### Volume per atom, density and minimum optical phonon frequency computed for crystals that contain bismuth

For 15 crystals that contain bismuth, volume per atom, density and minimum optical phonon frequency were calculated with MACE-MPA-0 using MACE and are tabulated below.

\begin{tabular}{lrrrr}
\hline
crystal & structure & volume per atom (Å³) & density (g/cm³) & min. optical phonon at Γ (cm⁻¹) \\
\hline
TaCd2BiO6 & R-3 & 14.2 & 8.313 & -60.07 \\
TaGe2BiO6 & Amm2 & 16.0 & 6.534 & 58.93 \\
AgAuSn6Bi2 & C2 & 27.5 & 8.673 & 18.23 \\
SrFePbBi & I4/mmm & 28.3 & 8.200 & -48.17 \\
Y4BiSbS4 & P4/mmm & 27.5 & 4.920 & -38.70 \\
La2Al3BiO9 & P-3m1 & 11.1 & 7.096 & -143.21 \\
AlFeBi2O6 & Amm2 & 14.3 & 6.917 & 61.66 \\
Ta2Bi3N3O4 & I-4m2 & 14.0 & 10.786 & -182.23 \\
LiHf2BiO6 & I-42m & 13.3 & 8.361 & -220.68 \\
KLiBi2O6 & R32 & 14.2 & 6.549 & -166.90 \\
Sc2Al3BiO9 & Cmmm & 10.3 & 5.650 & -270.53 \\
Ca2FeMoBi4 & P-4m2 & 26.7 & 8.315 & -92.43 \\
NaNbSnBiO6 & F-43m & 15.2 & 5.899 & -206.15 \\
NaYBi & I4/mmm & 28.9 & 6.141 & 44.91 \\
NbBiH2O6 & R-3 & 10.1 & 6.606 & -1459.57 \\
\hline
\end{tabular}

The highest minimum optical phonon frequency belongs to AlFeBi2O6, at 61.66 cm⁻¹. The lowest minimum optical phonon frequency belongs to NbBiH2O6, at -1459.57 cm⁻¹. In most cases a crystal with a higher minimum optical phonon frequency also has a larger volume per atom. The trend does not hold for AlFeBi2O6 and SrFePbBi. AlFeBi2O6 has the higher minimum optical phonon frequency, 61.66 cm⁻¹ against -48.17 cm⁻¹, but its volume per atom is smaller, 14.3 Å³ against 28.3 Å³. The table gives imaginary frequencies as negative values. Any such value means that the structure is not stable in this form.